Each row of the table below is one of 10 point defects in crystals that contain zirconium. The columns give the change in volume per atom and distance to the site's neighbours, which we calculated with MACE-MPA-0 in MACE.

```
crystal	crystal structure	defect	change in volume (%)	mean distance to neighbours (Å)
CaCeZr2O7	Imma	Sb-doped, cell of 44 atoms	0.14	1.9986
ZrSiO4	I4_1/amd	S-doped, cell of 48 atoms	2.17	2.0067
ZrNbCN	R3m	14.3% B	0.46	2.2908
ZrTaNb2N4	P3m1	Bi-doped, −2.4% biaxial strain in the (0001) plane, cell of 32 atoms	2.08	2.3524
Zr2Hf2CN3	R3m	8.33% O	0.09	2.3540
Zr2HfTiO8	I-42m	Cl-doped, cell of 24 atoms	7.38	2.5571
ZrSiC2	R3m	As-doped, cell of 28 atoms	4.49	2.5934
NaLaZr2O6	Imm2	Br-doped, cell of 30 atoms	3.05	2.6152
ZrTiMoSi6	P2	Na-doped, cell of 36 atoms	-0.25	2.7426
Zr3Sn	Pm-3n	W-doped, cell of 32 atoms	-1.32	3.2030
```

Sorting the crystals by distance to the site's neighbours did not put the change in volume per atom in any clear order.